**Crystals that contain phosphorus: mean nearest-neighbour distance, elastic constant C33 and density**

The numbers in this table are calculated, not measured: mean nearest-neighbour distance, elastic constant C33 and density for 9 crystals that contain phosphorus, from MACE-MPA-0 runs in MACE.

```
crystal              mean nearest-neighbour distance (Å)  C33 (GPa)  density (g/cm³)
Zr2Ta2PC2N (P4/mmm)                                2.254      563.8             9.93
GaRh5P (P4/mmm)                                    2.484      322.1            10.26
InB2As2P (P3m1)                                    2.109      140.4             5.10
MgCu4P2 (P4_2/mnm)                                 2.384      138.6             5.84
MgGa2P2 (R-3m)                                     2.492      134.5             3.79
CaZn2AsP (P3m1)                                    2.593       96.3             4.48
AlIn4SbP4 (I-4)                                    2.519       89.2             4.55
AlIn2Sb2P (P3m1)                                   2.613       84.2             4.83
KLi2PS4 (I-42m)                                    2.315       35.0             2.01
```

There is a general tendency for a higher density to come with a higher elastic constant C33. Compare AlIn2Sb2P with MgGa2P2: density is 4.83 g/cm³ and 3.79 g/cm³, elastic constant C33 is 84.2 GPa and 134.5 GPa. So AlIn2Sb2P has the higher density but the lower elastic constant C33. The elastic constant C33 runs from 35.0 GPa for KLi2PS4 up to 563.8 GPa for Zr2Ta2PC2N.